Here are 11 crystals that contain lutetium, and for each one we've got the density and minimum optical phonon frequency, computed with PET-OMat-S+D3(BJ) using UPET 0.3.1.

| crystal | density (g/cm³) | min. optical phonon at Γ (cm⁻¹) |
|---|---|---|
| LuNiP (half-Heusler) | 9.1 | 219.54 |
| Lu2O3 (R3m) | 9.5 | 76.65 |
| LuCrO3 (Pnma) | 8.5 | 75.69 |
| Lu3NiPt2Bi3 (Imm2) | 12.9 | 70.59 |
| LuCuIN (P3m1) | 8.1 | 57.83 |
| LuAgTeSe (R3m) | 8.2 | 54.41 |
| LuTlPI (R3m) | 7.4 | 52.43 |
| LuCuBiI (P3m1) | 8.2 | 29.78 |
| LuCuSbI (P3m1) | 7.1 | 25.95 |
| LuCuAsI (P3m1) | 7.0 | 23.83 |
| Lu2PBrCl2 (P2/m) | 4.9 | -55.97 |

The highest density in the table belongs to Lu3NiPt2Bi3, at 12.9 g/cm³, and the lowest to Lu2PBrCl2, at 4.9 g/cm³. There's a general trend here: the higher the minimum optical phonon frequency, the higher the density, more or less. LuNiP and Lu3NiPt2Bi3 don't follow the trend. The minimum optical phonon frequency of LuNiP is 219.54 cm⁻¹, that of Lu3NiPt2Bi3 70.59 cm⁻¹, yet LuNiP has the lower density: 9.1 g/cm³ against 12.9 g/cm³. Look at LuCuAsI 7.0 g/cm³, LuCuSbI 7.1 g/cm³, LuCuBiI 8.2 g/cm³. Only one element changes, going down the group, and density goes up steadily. So the negative numbers in the table aren't real negative frequencies. They mark imaginary ones, which means this form of the structure isn't stable.